Crystals that contain aluminium: estimated Vickers hardness, density and longitudinal speed of sound

For 11 crystals that contain aluminium, the table gives the estimated Vickers hardness, density and longitudinal speed of sound that PET-OMat-S calculations in UPET 0.3.1 yield.

```
crystal,structure,estimated Vickers hardness (GPa),density (g/cm³),longitudinal speed of sound (km/s)
AlGa2PN2,I-4m2,10.58,4.5,7.0
Al2PN,Cm,9.98,2.7,8.7
Al4GaInB2P8,Pm,7.87,3.1,7.2
AlGa2As2N,I-4m2,6.99,4.8,5.5
Al3Ga2InP6,Cm,6.65,3.3,6.4
AlGa5As5P,Pm,6.06,4.6,5.0
AlGa3In4As4P4,P1,5.17,4.6,4.8
Al3GaSb2As2,Amm2,4.97,4.2,4.9
Al2SbAs,Pmc2_1,4.85,3.9,5.1
Al3GaSb4,P-43m,4.38,4.4,4.5
Al4InSb5,Imm2,3.81,4.4,4.2
```

As a rule, the longitudinal speed of sound is higher where the estimated Vickers hardness is higher. The tendency does not hold for AlGa3In4As4P4 and Al2SbAs. Although AlGa3In4As4P4 has a higher estimated Vickers hardness (5.17 GPa against 4.85 GPa), its longitudinal speed of sound is lower than that of Al2SbAs (4.8 km/s against 5.1 km/s).

The lowest longitudinal speed of sound belongs to Al4InSb5 (4.2 km/s), the highest longitudinal speed of sound to Al2PN (8.7 km/s). The mean longitudinal speed of sound is 7.1 km/s among the 3 crystals that contain nitrogen, compared with 5.3 km/s among the others.